The densities of states near the Fermi level shown below were not measured but calculated, with PBEsol in Elk, for 11 crystals of space group R-3m. The structures used here were not relaxed with the same method but had been relaxed beforehand with PBE. We should keep in mind that the mean atomic mass is fixed by the formula and is therefore not a calculated result.

```
crystal    DOS within 0.2 eV of the Fermi level (states/eV per atom)  mean atomic mass (u)
Ag3Au                                                           0.27                 130.1
Zn3Au                                                           0.28                  98.3
AuSbS2                                                          0.30                  95.7
TlAuO2                                                          0.33                 108.3
TiVC2                                                           0.42                  30.7
InNi                                                            0.53                  86.8
ZrMoN2                                                          0.54                  53.8
In2Ni3Cu3                                                       0.54                  74.5
TiS                                                             0.81                  40.0
TaMo                                                            0.96                 138.4
CeY                                                             3.08                 114.5
```

The density of states near the Fermi level and the mean atomic mass do not seem to follow each other in any clear way for the crystals listed. Of all the crystals listed, CeY has the highest density of states near the Fermi level (3.08 states/eV per atom) and Ag3Au the lowest (0.27 states/eV per atom).